Computed volume per atom and minimum direct gap of crystals of space group Fm-3m that contain chlorine

We calculated the volume per atom and minimum direct gap of 20 crystals of space group Fm-3m that contain chlorine with PBEsol in Quantum ESPRESSO 7.5. The table reports the results.

| crystal | volume per atom (Å³) | minimum direct gap (eV) |
|---|---|---|
| Cs3BiCl6 | 40.6 | 3.858 |
| Rb3BiCl6 | 37.4 | 3.893 |
| RbK2SbCl6 | 36.1 | 3.221 |
| Cs3ScCl6 | 36.0 | 4.162 |
| Cs3GaCl6 | 33.8 | 3.723 |
| K3SbCl6 | 33.8 | 3.268 |
| CsTlCl3 | 33.5 | 1.331 |
| Rb3ScCl6 | 33.1 | 4.136 |
| RbK2ScCl6 | 32.8 | 4.141 |
| Cs2NaLaCl6 | 32.5 | 5.080 |
| Cs2SnCl6 | 30.7 | 2.590 |
| Cs2SeCl6 | 29.9 | 2.792 |
| Rb2TeCl6 | 29.6 | 2.696 |
| K2AgSbCl6 | 28.8 | 2.264 |
| Cs2InAgCl6 | 27.9 | 0.792 |
| K2SnCl6 | 27.3 | 2.334 |
| Rb2PdCl6 | 26.6 | 1.190 |
| K2CuSbCl6 | 26.0 | 1.718 |
| Na2TiCl6 | 23.8 | 1.948 |
| MgAg6Cl8 | 21.3 | 0.986 |

At 5.080 eV, the minimum direct gap of Cs2NaLaCl6 is the largest in the table. At the other end stands Cs2InAgCl6, with 0.792 eV. On the whole, the crystals with the larger volume per atom are also those with the larger minimum direct gap. RbK2SbCl6 and Cs2NaLaCl6 form an exception. The volume per atom of RbK2SbCl6 (36.1 Å³) is larger than that of Cs2NaLaCl6 (32.5 Å³). Even so, the minimum direct gap of RbK2SbCl6 (3.221 eV) is smaller than that of Cs2NaLaCl6 (5.080 eV). K3SbCl6 and CsTlCl3 match closely in volume per atom, at 33.8 Å³ and 33.5 Å³ respectively. Their minimum direct gaps, 3.268 eV and 1.331 eV, do not.